Data on crystals that contain oxygen: effective electron mass, minimum direct gap and formation energy

This table gives effective electron mass, minimum direct gap and formation energy for 18 crystals that contain oxygen. They were computed in VASP 6.6.1 at the r2SCAN level. The mean atomic mass is not a calculated result but follows from the formula.

```
crystal       structure  mean atomic mass (u)  electron mass (mₑ)  minimum direct gap (eV)  formation energy (eV/atom)
ZrHf2TiO8            P2                  52.0               0.988                      3.5                     -3.7133
Ba2ZrHfO6         Fm-3m                  64.0               0.507                      3.9                     -3.7038
Lu2ScAlO6          I4/m                  51.8               0.895                      4.2                     -3.5795
La2YScO6          P-3m1                  50.8               0.550                      2.5                     -3.4441
Na2La2Zr3O10     I4/mmm                  44.6               1.117                      3.9                     -3.3727
Sr2HfSnO6          I4/m                  56.8               0.393                      5.0                     -3.1412
SrCaHfSnO6        F-43m                  52.1               0.368                      4.7                     -3.0563
Ba2LaSbO6           R-3                  63.1               0.661                      4.8                     -2.9314
LuGaO3             C2/m                  58.5               0.351                      3.8                     -2.8728
KNbO3               R3m                  36.0               0.781                      3.6                     -2.8282
HfGeO4             Amm2                  52.5               0.657                      5.1                     -2.6552
Na2La2Sn3O10     I4/mmm                  49.4               0.317                      2.5                     -2.3806
Ga3InO6              Cm                  42.0               0.244                      2.4                     -1.9543
LiInO2         P6_3/mmc                  38.4               0.334                      2.4                     -1.8641
Li2SnTeO6            R3                  35.6               0.474                      2.8                     -1.7944
Na3In2CoO6         C2/m                  37.8               3.682                      2.2                     -1.7679
SiGePbO6             P2                  44.9               0.669                      2.2                     -1.7426
WSO6               Cmmm                  39.0               0.553                      1.3                     -1.2860
```

The largest minimum direct gap in the table belongs to HfGeO4, at 5.1 eV, and the smallest to WSO6, at 1.3 eV. A higher mean atomic mass is, as a rule, accompanied by a larger minimum direct gap.

SiGePbO6 and KNbO3 go against this tendency. The mean atomic mass of SiGePbO6 is higher (44.9 u against 36.0 u), yet its minimum direct gap is smaller: 2.2 eV against 3.6 eV. Lu2ScAlO6 and La2YScO6 have nearly the same mean atomic mass, 51.8 u and 50.8 u, but clearly different minimum direct gaps, 4.2 eV and 2.5 eV.